The table lists the degree of spin polarisation near the Fermi level and density of states near the Fermi level of 12 crystals that contain silicon, calculated with PBE in FLEUR.

| crystal | structure | degree of spin polarisation (%) | DOS within 0.2 eV of the Fermi level (states/eV per atom) |
|---|---|---|---|
| MnCo2Si | Heusler | 99.9 | 0.311 |
| CrCo2Si | Heusler | 99.8 | 0.547 |
| VFe2Si | Heusler | 83.3 | 0.939 |
| VNiSi | half-Heusler | 83.0 | 1.335 |
| YCo4Si | P-6m2 | 62.5 | 1.134 |
| Fe3Si | Cu3Au type | 61.3 | 0.744 |
| FeRu2Si | Heusler | 56.9 | 0.650 |
| Y2NiSiO6 | P4/mmm | 49.4 | 0.143 |
| Co4Si3Ge | Pm | 23.1 | 0.506 |
| HfVSi | half-Heusler | 15.2 | 1.208 |
| V2SiN | P4/mmm | 13.7 | 0.942 |
| VPtSi | P-62m | 9.1 | 0.557 |

The degree of spin polarisation near the Fermi level ranged from 9.1 % for VPtSi to 99.9 % for MnCo2Si. Within this table, the density of states near the Fermi level could not be predicted from the degree of spin polarisation near the Fermi level.